## Results for crystals of three elements: minimum direct gap and mean nearest-neighbour distance

Listed below are 14 crystals of three elements together with their minimum direct gap and mean nearest-neighbour distance. These values were obtained from PBEsol calculations in the unnamed plane-wave code.

| crystal | minimum direct gap (eV) | mean nearest-neighbour distance (Å) |
|---|---|---|
| Ba2CdAs2 (Cmc2_1) | 0.45 | 2.929 |
| Mg5Zn3Se8 (R3m) | 0.47 | 2.681 |
| YTlTe2 (I4/mcm) | 0.50 | 3.116 |
| Ge3Sn3N8 (Pm) | 0.70 | 1.894 |
| K4ZnP2 (R-3m) | 1.07 | 2.809 |
| WSnO5 (Pm) | 1.10 | 1.891 |
| K5AgSe3 (P-62m) | 1.11 | 2.953 |
| Si5SnC6 (Cm) | 1.17 | 1.896 |
| MgZn4Te5 (R3m) | 1.27 | 2.639 |
| BiVO4 (P4/nbm) | 1.38 | 1.851 |
| TaVO5 (Pm) | 1.40 | 1.813 |
| ZnGa2O4 (spinel) | 2.69 | 1.976 |
| ZrTiO4 (Pmn2_1) | 3.40 | 1.884 |
| CsAs4F13 (I-4) | 5.47 | 1.876 |

The mean nearest-neighbour distance tends to decrease as the minimum direct gap increases. Crystals whose minimum direct gap is larger mostly show a smaller mean nearest-neighbour distance. The tendency is not followed by K5AgSe3 and Mg5Zn3Se8. Here K5AgSe3 has the larger minimum direct gap, 1.11 eV compared with 0.47 eV, while its mean nearest-neighbour distance of 2.953 Å is larger than the value of 2.681 Å for Mg5Zn3Se8.